## Listing of formation energy, density and volume per atom for crystals that contain nitrogen

We calculate formation energy, density and volume per atom for 13 crystals that contain nitrogen with PBEsol, using VASP, and list them below. The mean atomic mass is not a calculated result. It follows from the formula.

| crystal | structure | formation energy (eV/atom) | density (g/cm³) | volume per atom (Å³) | mean atomic mass (u) |
|---|---|---|---|---|---|
| Zr4HfN5 | R-3m | -1.9770 | 8.70 | 11.71 | 61.34 |
| ZrHfTiN3 | P-3m1 | -1.9419 | 9.18 | 10.84 | 59.93 |
| ZrTiNbN3 | P3m1 | -1.6944 | 7.20 | 10.53 | 45.67 |
| HfTiVN3 | P-3m1 | -1.6720 | 9.09 | 9.73 | 53.22 |
| Y3Al4N7 | C2/m | -1.4084 | 4.98 | 11.26 | 33.76 |
| TiMoN | I-4m2 | -0.9659 | 7.46 | 11.71 | 52.61 |
| Nb6CN2 | P-31c | -0.9490 | 8.27 | 13.32 | 66.38 |
| ZrHfGe2N4 | Pmm2 | -0.5250 | 7.91 | 12.36 | 58.88 |
| Al3Ga4Sb3N4 | Cm | -0.3225 | 5.64 | 16.42 | 55.80 |
| In2PN | R-3m | 0.2142 | 6.97 | 16.36 | 68.66 |
| GaAs3N4 | P3m1 | 0.3848 | 4.51 | 16.14 | 43.81 |
| GaBiN2 | R-3m | 0.4038 | 9.88 | 12.88 | 76.68 |
| GaSbN2 | R-3m | 0.4083 | 7.44 | 12.24 | 54.87 |

At the top in formation energy stands GaSbN2 with 0.4083 eV/atom, at the bottom Zr4HfN5 with -1.9770 eV/atom. Sorting by formation energy roughly sorts by volume per atom too: the higher the formation energy, the larger the volume per atom, on the whole. Not every pair follows the rule. The formation energy of GaSbN2 is higher than that of Al3Ga4Sb3N4, 0.4083 eV/atom against -0.3225 eV/atom, yet its volume per atom, 12.24 Å³, is smaller than that of Al3Ga4Sb3N4, 16.42 Å³. Compare also HfTiVN3 with Zr4HfN5: the higher formation energy belongs to HfTiVN3 at -1.6720 eV/atom, against -1.9770 eV/atom for Zr4HfN5, yet HfTiVN3 has the smaller volume per atom, 9.73 Å³ against 11.71 Å³. Crystals that contain gallium (4 in the table) average 0.2186 eV/atom in formation energy, against -1.2133 eV/atom for the others.